Calculated change in volume per atom and distance to the site's neighbours for point defects in crystals that contain silicon

Here are 17 point defects in crystals that contain silicon with their change in volume per atom and distance to the site's neighbours. The values come from MACE-MPA-0+D3(BJ) calculations run in MACE.

| crystal | crystal structure | defect | change in volume (%) | mean distance to neighbours (Å) |
|---|---|---|---|---|
| SiGe | wurtzite | 25% In | 7.4 | 2.619 |
| Y2Si2O7 | C2/m | 25% Al | 2.8 | 1.762 |
| MgSiAs2 | I-42d | Sn-doped, cell of 32 atoms | 2.1 | 2.608 |
| Co8Si7Ge | R3 | Pt-doped, cell of 32 atoms | 2.0 | 2.600 |
| Si2Ge3SnN8 | Pm | V-doped, cell of 42 atoms | 1.3 | 1.873 |
| Ti4Pt4SiGe3 | Amm2 | Hf-doped, cell of 24 atoms | 1.3 | 2.616 |
| Si3GeO8 | Cmmm | Al-doped, cell of 24 atoms | 1.1 | 1.878 |
| SiC | wurtzite | In-doped, −0.75% biaxial strain in the (0001) plane, cell of 36 atoms | 1.1 | 2.106 |
| TiSi5C6 | P3m1 | In-doped, cell of 48 atoms | 1.0 | 2.191 |
| Sr6SiGeO2 | Imm2 | 12.5% N | 0.8 | 2.507 |
| Si3Ge2SnN8 | Pm | Al-doped, cell of 42 atoms | 0.7 | 1.882 |
| Si4SnC5 | R3m | 6.67% B | 0.6 | 2.071 |
| SnSiO4 | Cmmm | 6.25% N | 0.3 | 2.006 |
| Mg2Si | antifluorite | As-doped, cell of 24 atoms | 0.1 | 2.769 |
| IrSi | P2_13 | Fe-doped, cell of 32 atoms | -0.9 | 2.631 |
| SiO2 | P6_322 | B-doped, cell of 36 atoms | -3.8 | 1.464 |
| Si6GeC5 | R3 | N-doped, cell of 48 atoms | -3.9 | 1.946 |

At the top end for distance to the site's neighbours is As-doped Mg2Si with 2.769 Å. At the bottom is B-doped SiO2 with 1.464 Å. In this set, knowing the change in volume per atom doesn't tell you much about the distance to the site's neighbours. For the 5 crystals that contain oxygen, the mean distance to the site's neighbours is 1.923 Å. For all the others it is 2.326 Å.